### Films with (100) faces: density of states near the Fermi level and mean nearest-neighbour distance

A table of 17 films with (100) faces is given below, with the density of states near the Fermi level and mean nearest-neighbour distance of each. These quantities were computed with PBE, and SIESTA was used for the calculations.

\begin{tabular}{lrrrr}
\hline
crystal & crystal structure & film & DOS within 0.2 eV of the Fermi level (states/eV per atom) & mean nearest-neighbour distance (Å) \\
\hline
Ag3Sn(100) & Pmmn & 9.8 Å & 0.27 & 2.98 \\
Al3Sn(100) & I4/mmm & 10.6 Å & 0.42 & 2.97 \\
TiCd(100) & P4/nmm & 5.7 Å & 1.23 & 2.79 \\
Ti2Mo3(100) & – & 13 Å, Ti at the surface & 1.17 & 2.65 \\
TaWMo(100) & Fmm2 & 6.3 Å & 1.38 & 2.61 \\
TiCu(100) & P4/nmm & 7.8 Å & 0.99 & 2.58 \\
BaNiCuAs2(100) & I-4m2 & 8.4 Å & 0.75 & 2.56 \\
Al4CuRh(100) & I422 & 12.0 Å & 0.45 & 2.53 \\
CoNi3PdPt(100) & – & 13 Å, Pd at the surface & 1.39 & 2.51 \\
W3Mo2(100) & C2/m & 3.5 Å & 0.86 & 2.49 \\
LaYNi4Si4(100) & – & 8 Å, Y at the surface & 0.70 & 2.41 \\
CoCu2(100) & I4/mmm & 3.7 Å & 0.65 & 2.40 \\
NiGe(100) & Pnma & 10.7 Å & 0.46 & 2.39 \\
AlNi3Ge2(100) & – & 8 Å, Al at the surface & 0.62 & 2.38 \\
AlNi2As(100) & Pmn2\_1 & 7.0 Å & 0.54 & 2.35 \\
NiSi(100) & Pnma & 7.6 Å & 0.57 & 2.30 \\
IrO2(100) & rutile & 11.2 Å & 0.81 & 1.97 \\
\hline
\end{tabular}

The mean nearest-neighbour distance does not follow the density of states near the Fermi level in any clear way for the crystals listed here. The 3 crystals that contain molybdenum have a mean density of states near the Fermi level of 1.14 states/eV per atom. For the others, a mean of 0.70 states/eV per atom is found. The lowest density of states near the Fermi level in this set, 0.27 states/eV per atom, belongs to Ag3Sn(100), and the highest density of states near the Fermi level, 1.39 states/eV per atom, belongs to CoNi3PdPt(100).